Each row holds one of 13 tin-doped crystals, together with its distance to the site's neighbours, density of states near the Fermi level, substitution energy and change in volume per atom. The values come from HSE06 calculations run in the unnamed code.

```
crystal,crystal structure,defect,mean distance to neighbours (Å),DOS within 0.4 eV of the Fermi level (states/eV per atom),substitution energy (eV),change in volume (%)
Nb2WSi3C6,P3m1,"Sn-doped, cell of 48 atoms",2.3268,0.22,6.581,4.261
Ti5Se4,I4/m,"Sn-doped, cell of 27 atoms",2.8333,0.44,3.128,2.957
AlCo2Si2,P-3m1,"Sn-doped, cell of 45 atoms",2.4314,0.23,2.147,1.523
NbAlRu2,Heusler,"Sn-doped, cell of 32 atoms",2.7026,0.22,1.901,1.022
AlCuPt2,P4/mmm,"Sn-doped, cell of 32 atoms",2.7628,0.18,1.563,1.691
NbAl3,I4/mmm,"Sn-doped, cell of 36 atoms",2.8741,0.11,1.462,1.289
AlPt3,Cu3Au type,"Sn-doped, cell of 32 atoms",2.8052,0.47,1.247,1.371
La2BiO2,I4/mmm,"Sn-doped, cell of 25 atoms",3.9373,0.16,0.738,0.349
LaGa2PtIr,Cmme,"Sn-doped, cell of 30 atoms",2.6083,0.43,0.638,1.292
Al3Ni2,P-3m1,"Sn-doped, cell of 30 atoms",2.7411,0.21,0.596,1.530
InTe,rock salt,"Sn-doped, cell of 32 atoms",3.1287,0.40,0.286,0.470
La2GaIn,P4/mmm,"Sn-doped, cell of 32 atoms",3.3438,0.42,-0.259,0.824
AgPt3,Cu3Au type,"Sn-doped, cell of 32 atoms",2.8022,0.64,-1.886,0.447
```

A larger change in volume per atom usually goes with a higher substitution energy in this table, with some exceptions. For Sn-doped Al3Ni2 and Sn-doped NbAlRu2 the tendency is reversed: change in volume per atom 1.530 % against 1.022 %, substitution energy 0.596 eV against 1.901 eV, so Sn-doped Al3Ni2 has the larger change in volume per atom but the lower substitution energy. In the comparison of Sn-doped La2GaIn with Sn-doped La2BiO2, the tendency breaks down as well. The change in volume per atom is larger for Sn-doped La2GaIn (0.824 %) than for Sn-doped La2BiO2 (0.349 %), but the substitution energy of Sn-doped La2GaIn, -0.259 eV, is lower than the 0.738 eV found for Sn-doped La2BiO2. Of all entries, Sn-doped Nb2WSi3C6 has the highest substitution energy (6.581 eV) and Sn-doped AgPt3 the lowest (-1.886 eV). The defects are neutral, and their energies are for atoms exchanged with the pure elements.